The table lists the change in volume per atom, distance to the site's neighbours and maximum gap near the Fermi level of 10 point defects in crystals that contain silicon, calculated with r2SCAN in the unnamed code.

```
crystal     crystal structure                                              defect  change in volume (%)  mean distance to neighbours (Å)  max. gap near the Fermi level (eV)
HfSiO4               I4_1/amd                           V-doped, cell of 48 atoms                 1.288                             1.76                               2.939
Y2Si2O7                  C2/m                                              25% Ga                 3.482                             1.82                               4.952
Ni2SiO4                spinel                          Nb-doped, cell of 28 atoms                 4.514                             1.89                               2.019
SnSiO4                   Cmmm                          Al-doped, cell of 48 atoms                -1.677                             1.93                               3.302
Si9Ge                      Cm                                             11.1% B                -8.756                             2.07                               0.359
Si3N4                  P6_3/m                                            16.7% Pb                 9.495                             2.07                               1.980
SiN2                     Pa-3                          Nb-doped, cell of 48 atoms                 3.065                             2.08                               1.766
Si3Ge                     R3m    4.17% Ga, +1% biaxial strain in the (0001) plane                 0.414                             2.40                               0.650
Ti2Pt2SiGe              P-4m2  12.5% Ta, −0.75% biaxial strain in the (001) plane                 0.589                             2.53                               1.044
Sr3SiO                   Pnma                          Sn-doped, cell of 40 atoms                 0.775                             3.47                               0.500
```

Crystals with a larger maximum gap near the Fermi level generally have a smaller distance to the site's neighbours. One departure from the trend concerns Ti2Pt2SiGe with 12.5% Ta and Si9Ge with 11.1% B. The maximum gap near the Fermi level is 1.044 eV for Ti2Pt2SiGe with 12.5% Ta and 0.359 eV for Si9Ge with 11.1% B, while the distance to the site's neighbours is 2.53 Å and 2.07 Å respectively, so the distance to the site's neighbours of Ti2Pt2SiGe with 12.5% Ta is larger. Among the crystals listed, Sn-doped Sr3SiO has the largest distance to the site's neighbours, at 3.47 Å, and V-doped HfSiO4 the smallest distance to the site's neighbours, at 1.76 Å.